Calculated with PBEsol in the unnamed code, the formation energy, basal-plane Drude plasma energy and lattice parameter a of 8 crystals of space group I4mm that contain nitrogen are set out below. The column of mean atomic mass follows directly from each formula rather than from the calculations.

| crystal | formation energy (eV/atom) | basal-plane Drude plasma energy (eV) | mean atomic mass (u) | a (Å) |
|---|---|---|---|---|
| HfTiSnN3 | -0.925 | 7.33 | 64.51 | 3.144 |
| ZrHfSiN3 | -1.197 | 5.19 | 56.64 | 3.100 |
| HfTi2C2N | -1.240 | 4.92 | 52.04 | 3.114 |
| Ti2VCN2 | -1.372 | 6.39 | 31.12 | 2.959 |
| HfTaNbN3 | -1.378 | 9.93 | 82.39 | 3.121 |
| Zr2NbCN2 | -1.384 | 7.56 | 52.56 | 3.203 |
| TiNbVN3 | -1.399 | 8.07 | 38.96 | 2.997 |
| Ti2NbCN2 | -1.406 | 7.89 | 38.11 | 3.037 |

On the whole, a higher basal-plane Drude plasma energy goes with a lower formation energy. One departure from the tendency involves HfTiSnN3 and HfTi2C2N. Although HfTiSnN3 has the higher basal-plane Drude plasma energy of the two, at 7.33 eV against 4.92 eV, its formation energy of -0.925 eV/atom is higher than the -1.240 eV/atom of HfTi2C2N. The highest basal-plane Drude plasma energy in the table belongs to HfTaNbN3, at 9.93 eV, and the lowest to HfTi2C2N, at 4.92 eV.